We calculated the band gap and electron affinity of 8 films with (110) faces. The calculations used PBEsol and were run in Quantum ESPRESSO 7.5.

\begin{tabular}{lrrrr}
\hline
crystal & crystal structure & film & band gap (eV) & electron affinity (eV) \\
\hline
CsCl(110) & – & 14 Å, Cl at the surface & 4.501 & 0.96 \\
Li2S(110) & antifluorite & 16.0 Å & 3.385 & 2.01 \\
Mg4ZnO5(110) & I4/mmm & 8.5 Å & 2.594 & 2.28 \\
Ga3AsP2(110) & Cmc2\_1 & 7.6 Å & 1.596 & 3.80 \\
LiAgCl2(110) & – & 7 Å, Ag at the surface & 1.958 & 4.11 \\
AlSb(110) & zinc blende & 19.6 Å & 0.557 & 4.30 \\
Cs2TiBr2Cl4(110) & Imm2 & 18.0 Å & 1.711 & 4.38 \\
HfSiO4(110) & F-43m & 8.7 Å & 0.866 & 5.02 \\
\hline
\end{tabular}

In general, a larger band gap goes with a smaller electron affinity. Compare LiAgCl2(110) with Ga3AsP2(110). The band gap is 1.958 eV for LiAgCl2(110) and 1.596 eV for Ga3AsP2(110). The electron affinity is 4.11 eV for LiAgCl2(110) and 3.80 eV for Ga3AsP2(110), so it is larger for the crystal with the larger band gap. The electron affinity ranges from 0.96 eV for CsCl(110) to 5.02 eV for HfSiO4(110).